Scope: 9 crystals of space group Pmm2. Quantities: volume per atom, density of states near the Fermi level and density. Method: PBEsol, run in VASP 6.6.1.

| crystal | volume per atom (Å³) | DOS within 0.2 eV of the Fermi level (states/eV per atom) | density (g/cm³) |
|---|---|---|---|
| Zn4PdPt3 | 14.12 | 0.239 | 14.0 |
| Pb5C3 | 22.58 | 0.289 | 9.9 |
| Ti2PdPt | 15.08 | 1.085 | 10.9 |
| TiAlRu6 | 13.64 | 0.960 | 10.4 |
| In2Ni3Cu3 | 13.00 | 0.515 | 9.5 |
| Zr3Nb3Ga2 | 18.30 | 1.276 | 7.8 |
| TaVN2 | 9.59 | 0.099 | 11.3 |
| K2In2TeSO2 | 26.22 | 0.192 | 4.0 |
| CuHg3S4 | 22.86 | 0.397 | 7.2 |

The density is highest for Zn4PdPt3, at 14.0 g/cm³, and lowest for K2In2TeSO2, at 4.0 g/cm³. Crystals with a larger volume per atom mostly have a lower density.

Ti2PdPt departs from the tendency relative to In2Ni3Cu3: a larger volume per atom (15.08 Å³ against 13.00 Å³) with a higher density (10.9 g/cm³ against 9.5 g/cm³). Ti2PdPt has the larger volume per atom but is the denser of the two. The reason is the heavier atoms of Ti2PdPt, with a mean atomic mass of 99 u against 75 u for In2Ni3Cu3. Density is mean atomic mass over volume per atom, so the higher mass outweighs the larger volume.